For 12 crystals that contain arsenic, the table gives the mean nearest-neighbour distance and elastic constant C12 as calculated with SCAN in VASP.

| crystal | structure | mean nearest-neighbour distance (Å) | C12 (GPa) |
|---|---|---|---|
| Al2SbAs | P-4m2 | 2.533 | 24.38 |
| Al4As3P | P-43m | 2.413 | 58.29 |
| Al2BAsP2 | I-4m2 | 2.233 | 32.24 |
| Al4SbAs3 | P-43m | 2.496 | 51.70 |
| Al4Sb3As | I-42m | 2.554 | 44.31 |
| AlAs | zinc blende | 2.456 | 56.11 |
| AlAs | wurtzite | 2.453 | 51.76 |
| NaLi2As | Heusler | 2.762 | 18.18 |
| GaAs | zinc blende | 2.453 | 48.88 |
| Al3SbAs2 | P3m1 | 2.489 | 40.07 |
| Al2GaAsP2 | I-4m2 | 2.382 | 31.16 |
| Al2InAsP2 | I-4m2 | 2.420 | 32.54 |

The table shows no clear relation between elastic constant C12 and mean nearest-neighbour distance. Of the crystals in the table, Al4As3P has the highest elastic constant C12, 58.29 GPa, and NaLi2As the lowest elastic constant C12, 18.18 GPa.